Here we look at 9 crystals of space group R3m. Their density and mean nearest-neighbour distance were calculated in SIESTA with PBEsol, and the table below shows the results.

| crystal | density (g/cm³) | mean nearest-neighbour distance (Å) |
|---|---|---|
| ZrSi3O8 | 2.09 | 1.6461 |
| NaScNCl | 3.09 | 2.3760 |
| Si3Ge4Sn | 4.36 | 2.4398 |
| Sn4TeSeS6 | 4.77 | 2.6416 |
| AlIn6Sb3As4 | 5.34 | 2.6708 |
| NiS | 5.67 | 2.2157 |
| GaBSb2 | 5.74 | 2.3904 |
| Si3Ge4Pb2C | 5.82 | 2.3437 |
| Pt4Si3Ge | 12.87 | 2.5003 |

Of all the crystals here, AlIn6Sb3As4 has the largest mean nearest-neighbour distance (2.6708 Å), while ZrSi3O8 has the smallest (1.6461 Å). Knowing the mean nearest-neighbour distance of a crystal here tells you little about its density, since the two show no clear connection.